### Results for crystals that contain oxygen: band gap and effective electron mass

For 11 crystals that contain oxygen, I calculated the band gap and effective electron mass with r2SCAN, using Quantum ESPRESSO. The values are collected below. These values refer to structures relaxed beforehand with LDA.

| crystal | structure | band gap (eV) | electron mass (mₑ) |
|---|---|---|---|
| SiO2 | rutile | 6.273 | 0.43 |
| LaScAl2O6 | R32 | 4.469 | 2.23 |
| Ba2ZrTiO6 | Pmm2 | 2.909 | 1.35 |
| Si2CO6 | C2 | 7.087 | 0.51 |
| Sc2TaNbO8 | P2 | 4.331 | 1.75 |
| ScAlO3 | R-3 | 5.251 | 2.55 |
| Ca5ZnO6 | P-3m1 | 4.179 | 0.67 |
| Mg5ZnO6 | P-3m1 | 4.512 | 0.44 |
| LaYAl2O6 | R32 | 5.304 | 1.51 |
| KLaTi2O6 | P4/mmm | 2.458 | 0.61 |
| Na2TaNbO6 | R3 | 3.099 | 0.64 |

The effective electron mass ranges from 0.43 mₑ for SiO2 to 2.55 mₑ for ScAlO3. The effective electron mass does not follow the band gap in any recognisable pattern here. A mean effective electron mass of 2.18 mₑ is found for the 3 crystals that contain scandium, compared with 0.77 mₑ for the remainder.

It should be kept in mind that such calculations do not show whether every one of these crystals can be made. Some are known only as hypothetical structures.